We calculated the mean nearest-neighbour distance and surface energy of 13 films with (11-20) faces with PET-MAD-S 1.6, using UPET, and collected the results in the table below.

```
crystal,crystal structure,film,mean nearest-neighbour distance (Å),surface energy (J/m²)
CsNaCl2(11-20),R-3m,8.9 Å,2.8661,0.2
K4PdPt(11-20),R-3m,10.7 Å,3.1954,0.3
In(11-20),R-3m,9.0 Å,3.2271,0.4
Ca2SbCl(11-20),P3m1,11.4 Å,2.8371,0.5
In5As3P2(11-20),R3m,6.5 Å,2.5734,0.7
AlIn3P4(11-20),P3m1,6.1 Å,2.4496,0.7
CuAuSn2(11-20),P-3m1,6.5 Å,2.6486,0.8
ThAg2(11-20),P6/mmm,4.8 Å,3.1426,1.2
ZrMoN2(11-20),P-6m2,6.0 Å,2.0897,1.8
TaNbN2(11-20),P-6m2,5.9 Å,2.0971,2.6
Re(11-20),hcp,12.4 Å,2.6177,3.5
Ru(11-20),hcp,5.4 Å,2.5497,3.6
TaWC(11-20),P3m1,7.7 Å,2.0996,3.8
```

- In(11-20) has the largest mean nearest-neighbour distance in the table, at 3.2271 Å. ZrMoN2(11-20) has the smallest mean nearest-neighbour distance, at 2.0897 Å.
- On the whole, the mean nearest-neighbour distance drops as the surface energy rises, though not in every case.
- Re(11-20) and AlIn3P4(11-20) go against this. Re(11-20) has the higher surface energy (3.5 J/m² against 0.7 J/m²), yet its mean nearest-neighbour distance is larger (2.6177 Å against 2.4496 Å).